For 9 crystals of space group Pmn2_1 that contain silicon, I computed the lattice parameter c, volume per atom and lattice parameter b with SIESTA 5.4.2 at the optB88-vdW level, and the results are collected in the following table.

```
crystal	c (Å)	volume per atom (Å³)	b (Å)
ScNbSi2	5.197	16.8	6.9880
ScVSi2	5.083	15.7	6.7875
TiNiSiGe	5.139	14.4	5.7808
NiPdSi2	5.980	14.0	5.4973
NiPtSi2	5.892	14.2	5.4657
Ni2SiGe	5.770	13.2	5.3794
NiIrSi2	5.955	13.8	5.3139
CoNiSi2	5.811	12.2	5.2273
Cu2HgSiO4	5.772	12.3	5.1849
```

Among these crystals, the volume per atom reaches its maximum of 16.8 Å³ for ScNbSi2 and its minimum of 12.2 Å³ for CoNiSi2. Crystals with a larger volume per atom mostly have a larger lattice parameter b as well. Compared with NiPdSi2, NiPtSi2 has a larger volume per atom, 14.2 Å³ against 14.0 Å³. Its lattice parameter b, however, is smaller: 5.4657 Å for NiPtSi2 and 5.4973 Å for NiPdSi2. Taking the 6 crystals that contain nickel as a group, I obtain a mean volume per atom of 13.6 Å³, against 14.9 Å³ for all other entries.